### Crystals that contain tin: effective hole mass and minimum direct gap

For 12 crystals that contain tin I calculated the effective hole mass and minimum direct gap with r2SCAN+rVV10, using VASP. The results are in the table below. All structures come from an earlier relaxation with rev-vdW-DF2. Mean atomic masses are not from the calculations but from the formulas.

```
crystal     structure  hole mass (mₑ)  minimum direct gap (eV)  mean atomic mass (u)
Ge3SnSe3S         R3m           0.195                      0.4                 75.70
SnBiSbTe4         R3m           0.068                      0.4                137.12
CdSnS2          P-6m2           1.024                      0.7                 73.81
TiSnS4          P-3m1           0.777                      0.8                 49.14
PtSnP2Se6          C2           1.887                      0.9                 84.96
GeSnS4          P-3m1           0.869                      1.3                 53.26
GeSnS2         Pmc2_1           0.599                      1.4                 63.86
CdSn3O4          P4mm           0.847                      1.4                 66.57
PtSn2Se2S4      P-3m1           1.115                      1.4                 79.85
ZnSnO2         Cmc2_1           0.655                      1.7                 54.02
SnO            Cmc2_1           0.826                      1.9                 67.35
HfSnS4          P-3m1           0.817                      2.0                 70.91
```

The largest effective hole mass in the table belongs to PtSnP2Se6 (1.887 mₑ), the smallest to SnBiSbTe4 (0.068 mₑ). I see no clear relation between effective hole mass and minimum direct gap in this table.